The table below lists the bulk modulus, volume per atom and longitudinal speed of sound of 13 crystals that contain oxygen, calculated with PET-OMAD-S in UPET.

| crystal | structure | bulk modulus (GPa) | volume per atom (Å³) | longitudinal speed of sound (km/s) |
|---|---|---|---|---|
| SiO2 | I-42d | 22.1 | 15.24 | 5.301 |
| La2WO6 | Ccce | 35.5 | 15.55 | 3.113 |
| BaSrO2 | P-3m1 | 77.6 | 18.32 | 4.603 |
| VInO4 | Cmcm | 81.5 | 13.62 | 5.414 |
| Zn4SeO3 | P-43m | 113.4 | 13.94 | 5.095 |
| Na2LiRh3O6 | C2/m | 123.4 | 10.34 | 5.772 |
| YScTa2O8 | P2 | 124.2 | 12.03 | 5.085 |
| BiVO4 | P4/nbm | 127.8 | 12.47 | 5.149 |
| Lu2VPO8 | I-4m2 | 132.4 | 12.21 | 5.614 |
| Mg2GaIn3O8 | R-3m | 144.1 | 12.25 | 6.204 |
| WMo2O9 | Cmmm | 169.2 | 14.96 | 8.024 |
| GeSnO4 | I4_1md | 198.2 | 10.81 | 7.017 |
| HfTiW2O8 | Pmma | 233.3 | 11.31 | 6.127 |

The longitudinal speed of sound ranges from 3.113 km/s for La2WO6 to 8.024 km/s for WMo2O9. A higher longitudinal speed of sound generally goes together with a higher bulk modulus in this table. SiO2 and YScTa2O8 run against this tendency. SiO2 has the higher longitudinal speed of sound of the two (5.301 km/s against 5.085 km/s), yet its bulk modulus is lower (22.1 GPa against 124.2 GPa). Although the longitudinal speed of sound is almost identical for Mg2GaIn3O8 and HfTiW2O8, at 6.204 km/s and 6.127 km/s, their bulk modulus differs markedly: 144.1 GPa against 233.3 GPa.